### Calculated Fermi velocity, mean nearest-neighbour distance and density of states near the Fermi level of crystals that contain gold

For 14 crystals that contain gold, the Fermi velocity, mean nearest-neighbour distance and density of states near the Fermi level were computed with r2SCAN+rVV10, using VASP 6.6.1. The results are given in the table. The mean atomic mass is included for reference. It is fixed by the formula, not computed.

<table>
<tr><th>crystal</th><th>mean Fermi velocity (×10⁵ m/s)</th><th>mean nearest-neighbour distance (Å)</th><th>DOS within 0.2 eV of the Fermi level (states/eV per atom)</th><th>mean atomic mass (u)</th></tr>
<tr><td>AuN2 (Fmmm)</td><td>3.98</td><td>1.972</td><td>0.6</td><td>75.0</td></tr>
<tr><td>GaAuO2 (P4mm)</td><td>6.32</td><td>2.121</td><td>0.4</td><td>74.7</td></tr>
<tr><td>AuS2 (Fmmm)</td><td>3.21</td><td>2.332</td><td>0.9</td><td>87.0</td></tr>
<tr><td>Li2AgAu (Heusler)</td><td>10.17</td><td>2.672</td><td>0.3</td><td>79.7</td></tr>
<tr><td>Al2AuPd (Heusler)</td><td>13.18</td><td>2.686</td><td>0.2</td><td>89.3</td></tr>
<tr><td>Zn2AgAu (Heusler)</td><td>14.92</td><td>2.711</td><td>0.2</td><td>108.9</td></tr>
<tr><td>AuPt2 (I4/mmm)</td><td>3.74</td><td>2.781</td><td>1.2</td><td>195.7</td></tr>
<tr><td>NbAu2 (I4/mmm)</td><td>3.91</td><td>2.828</td><td>0.6</td><td>162.3</td></tr>
<tr><td>Au3Pd (P-6m2)</td><td>8.62</td><td>2.840</td><td>0.4</td><td>174.3</td></tr>
<tr><td>ZnAu3 (Cu3Au type)</td><td>10.58</td><td>2.859</td><td>0.3</td><td>164.1</td></tr>
<tr><td>Ti3Au (Cu3Au type)</td><td>1.95</td><td>2.859</td><td>1.5</td><td>85.1</td></tr>
<tr><td>NbAu3 (P4/mmm)</td><td>6.40</td><td>2.879</td><td>0.5</td><td>171.0</td></tr>
<tr><td>LuAu (CsCl type)</td><td>8.06</td><td>3.016</td><td>0.4</td><td>186.0</td></tr>
<tr><td>LaAu (CsCl type)</td><td>6.12</td><td>3.249</td><td>0.8</td><td>167.9</td></tr>
</table>

Crystals with a higher mean atomic mass mostly have a larger mean nearest-neighbour distance as well, though this is a tendency and not a strict rule. AuPt2 and LaAu go against this trend. AuPt2 has the higher mean atomic mass of the two (195.7 u against 167.9 u), yet its mean nearest-neighbour distance (2.781 Å) is smaller than that of LaAu (3.249 Å).